Defect formation energy and density of states near the Fermi level of point defects in crystals that contain titanium

Calculations with r2SCAN in VASP provide the defect formation energy and density of states near the Fermi level of the 14 point defects in crystals that contain titanium compiled below.

```
crystal	crystal structure	defect	defect formation energy (eV)	DOS within 0.4 eV of the Fermi level (states/eV per atom)
HfTiW2O8	Cmm2	Hf-on-W antisite (site 2 of 2), cell of 24 atoms	-5.6	0.32
Ti6Al16Ir7	Fm-3m	Ti-on-Al antisite (13-fold site), cell of 29 atoms	-0.2	0.45
HfTiC2	P4/mmm	Ti-on-Hf antisite, cell of 32 atoms	0.2	0.13
Ti4Si7Ge	C2	Ge-on-Si antisite (site 4 of 5), cell of 24 atoms	0.3	0.34
TiNbB4	P6/mmm	Nb vacancy, cell of 53 atoms	2.2	0.20
TiB2	P6/mmm	O interstitial, cell of 25 atoms	2.6	0.18
TiSi	Cmmm	Si-on-Ti antisite, cell of 32 atoms	2.6	0.55
TiNbAlC	P-3m1	Ti interstitial, cell of 33 atoms	2.9	0.42
HfTi5N6	P2/m	N vacancy (site 3 of 4), cell of 23 atoms	3.2	0.40
Hf2TiCN2	P-3m1	Ti vacancy, cell of 23 atoms	3.3	0.20
ZrHf2Ti2N5	C2/m	N vacancy (next to 2 Hf, 2 Ti and 2 Zr), cell of 29 atoms	3.6	0.40
Zr2HfTiN4	Pmm2	N vacancy (site 1 of 4), cell of 31 atoms	3.6	0.38
TiW2B6	R-3m	W-on-Ti antisite, cell of 36 atoms	3.7	0.37
HfTi3N4	R-3m	N interstitial, cell of 33 atoms	4.3	0.36
```

The table reveals no consistent connection between density of states near the Fermi level and defect formation energy. A mean density of states near the Fermi level of 0.25 states/eV per atom is found for the 3 crystals that contain boron, against 0.36 states/eV per atom for the rest. The lowest density of states near the Fermi level in the table is that of the Ti-on-Hf antisite in HfTiC2 (0.13 states/eV per atom), and the highest density of states near the Fermi level is that of the Si-on-Ti antisite in TiSi (0.55 states/eV per atom). All defects are taken as neutral. Their energies are given for atoms exchanged with the pure elements.